## Calculated electronic permittivity and effective electron mass of crystals that contain oxygen

The following table holds calculated electronic permittivity and effective electron mass for 8 crystals that contain oxygen. The calculations used PBEsol and were run in Quantum ESPRESSO. The geometries come from an earlier relaxation with PBE.

```
crystal           structure  electronic relative permittivity  electron mass (mₑ)
Na2MgC2O6               R-3                               2.5                 1.1
BaZrO3     cubic perovskite                               4.9                 0.5
Al2O3                  R-3c                               3.3                 0.4
ZrO2               P4_2/nmc                               5.5                 0.8
BaTiO3                 P4mm                               5.9                 0.6
SrZrO3     cubic perovskite                               4.6                 0.5
ZrHfO4                P-4m2                               5.3                 0.9
HfO2               P4_2/nmc                               5.0                 0.9
```

The highest electronic permittivity in the table belongs to BaTiO3, the lowest electronic permittivity to Na2MgC2O6. In this table, the effective electron mass and the electronic permittivity are not related in any clear way.